**Table of density of states near the Fermi level and maximum atomic spin moment: point defects in crystals that contain titanium**

Calculated with PBE in VASP: density of states near the Fermi level and maximum atomic spin moment of 6 point defects in crystals that contain titanium. All crystals were relaxed with PBEsol first.

| crystal | crystal structure | defect | DOS within 0.4 eV of the Fermi level (states/eV per atom) | max. spin moment of an atom (μB) |
|---|---|---|---|---|
| TiFe2Sn | Heusler | 12.5% Co | 0.4 | 0.731 |
| TiNbCo4 | F-43m | Nb-on-Ti antisite, cell of 24 atoms | 1.5 | 0.294 |
| Ti3Al8W | Amm2 | Mn-doped, cell of 36 atoms | 0.5 | 2.701 |
| TiWN | P3m1 | Mn-doped, cell of 27 atoms | 0.5 | 1.970 |
| Ti4NiRu5 | P4/mmm | 10% Fe | 0.7 | 2.416 |
| Sr3ZrTiRuO9 | P3m1 | 16.7% La | 0.2 | 1.120 |

The Nb-on-Ti antisite in TiNbCo4 has the highest density of states near the Fermi level in the table, 1.5 states/eV per atom. Sr3ZrTiRuO9 with 16.7% La has the lowest, 0.2 states/eV per atom. Here the density of states near the Fermi level varies without a clear connection to the maximum atomic spin moment.